**Computed bulk modulus and phonon-limited resistivity at 300 K of crystals that contain zirconium**

We calculated the bulk modulus and phonon-limited resistivity at 300 K of 12 crystals that contain zirconium with PBEsol. The runs were done in the unnamed code. The table below collects the results.

| crystal | structure | bulk modulus (GPa) | resistivity from phonons at 300 K (μΩ cm) |
|---|---|---|---|
| Zr2GaSb3 | P-4m2 | 102 | 27.46 |
| ZrHfTi2Si4 | Pm | 155 | 21.45 |
| Zr2TiNbN4 | P-6m2 | 285 | 40.84 |
| Zr3Al3Ag2Pd | P-62m | 132 | 61.58 |
| Zr3HfN4 | Cmmm | 273 | 13.00 |
| Zr3CN2 | Immm | 258 | 12.49 |
| ZrHfTa2Si2 | Fmm2 | 181 | 26.94 |
| ZrHf3N4 | P4/mmm | 281 | 11.70 |
| ZrNb2VN4 | P3m1 | 314 | 28.85 |
| ZrHf2TiN4 | P4mm | 276 | 20.10 |
| ZrTaV2Ge2 | P4mm | 184 | 25.77 |
| ZrTaNb2N4 | P3m1 | 325 | 23.38 |

The bulk modulus and the phonon-limited resistivity at 300 K show no clear relation in this table. Averaged over the 5 crystals that contain hafnium, the phonon-limited resistivity at 300 K is 18.64 μΩ cm. The other crystals give a mean of 31.48 μΩ cm. With bulk moduli of 285 GPa and 281 GPa, Zr2TiNbN4 and ZrHf3N4 are almost equal in bulk modulus. Their phonon-limited resistivities at 300 K, 40.84 μΩ cm and 11.70 μΩ cm, are well apart. Zr3Al3Ag2Pd has the highest phonon-limited resistivity at 300 K in the table, at 61.58 μΩ cm. ZrHf3N4 has the lowest, at 11.70 μΩ cm.